Results for films that contain lead: electron affinity, ionisation energy and band gap

This table holds electron affinity, ionisation energy and band gap for 9 films that contain lead. The values come from LDA calculations run in GPAW 26.7.0. These calculations start from structures that had already been relaxed with PBE.

```
crystal	crystal structure	film	electron affinity (eV)	ionisation energy (eV)	band gap (eV)
SrPbF4(11-20)	R-3m	8.4 Å	1.98	6.7	4.74
Pb5TeS4(110)	C2/m	8.2 Å	3.87	4.9	1.03
CdPbTeSe(11-20)	R3m	6.5 Å	3.55	5.1	1.55
Si5PbC6(10-10)	P31m	9.6 Å	4.61	6.1	1.49
Pb2TeSe(11-20)	R-3m	4.5 Å	3.63	4.9	1.31
PbS(001)	rock salt	18.0 Å	3.81	4.8	0.97
PbF2(111)	fluorite	13.8 Å	2.71	6.7	3.95
Pb2O3(010)	P2_1/c	5.8 Å	4.66	5.9	1.20
SnPbSe2(100)	P4/nmm	6.5 Å	4.33	4.8	0.48
```

Averaged over the 3 crystals that contain selenium, the ionisation energy is 4.9 eV, against 5.8 eV for the rest. There is a tendency for the ionisation energy to be higher in crystals whose band gap is larger. Compare CdPbTeSe(11-20) with Si5PbC6(10-10). With 1.55 eV, CdPbTeSe(11-20) has a larger band gap than Si5PbC6(10-10) (1.49 eV), and still its ionisation energy of 5.1 eV is lower than that of Si5PbC6(10-10), which is 6.1 eV.